# Effective electron mass, minimum direct gap and effective hole mass calculated for crystals of space group P3m1

Listed here are 10 crystals of space group P3m1 together with their effective electron mass, minimum direct gap and effective hole mass, which were obtained from r2SCAN+D3(BJ) calculations in VASP. For every crystal, the structure entering these calculations had first been relaxed with PBEsol.

| crystal | electron mass (mₑ) | minimum direct gap (eV) | hole mass (mₑ) |
|---|---|---|---|
| Ge5PbC6 | 0.4 | 1.3 | 0.46 |
| MgZnCd2S4 | 0.2 | 2.2 | 0.51 |
| AlInSbP | 0.1 | 0.4 | 0.22 |
| CdPbTe2 | 0.3 | 1.7 | 0.45 |
| ZnCd5Se4S2 | 0.1 | 1.2 | 0.37 |
| Cd5HgSe4S2 | 0.1 | 0.6 | 0.24 |
| Al3AsP2 | 0.3 | 2.9 | 0.34 |
| MgCd5Se4S2 | 0.1 | 1.4 | 0.41 |
| Sn5PbC6 | 0.1 | 0.6 | 0.17 |
| Si5PbC6 | 0.4 | 1.3 | 0.61 |

The smallest effective hole mass is found for Sn5PbC6 (0.17 mₑ), the largest effective hole mass for Si5PbC6 (0.61 mₑ). In most cases, a larger effective electron mass goes together with a larger effective hole mass. An exception is Al3AsP2: its effective electron mass (0.3 mₑ) is larger than that of MgCd5Se4S2 (0.1 mₑ), yet its effective hole mass, 0.34 mₑ, is smaller than that of MgCd5Se4S2 (0.41 mₑ). In Si5PbC6 0.61 mₑ, Ge5PbC6 0.46 mₑ, Sn5PbC6 0.17 mₑ, only one element changes, moving down its group, and the effective hole mass goes down with each step.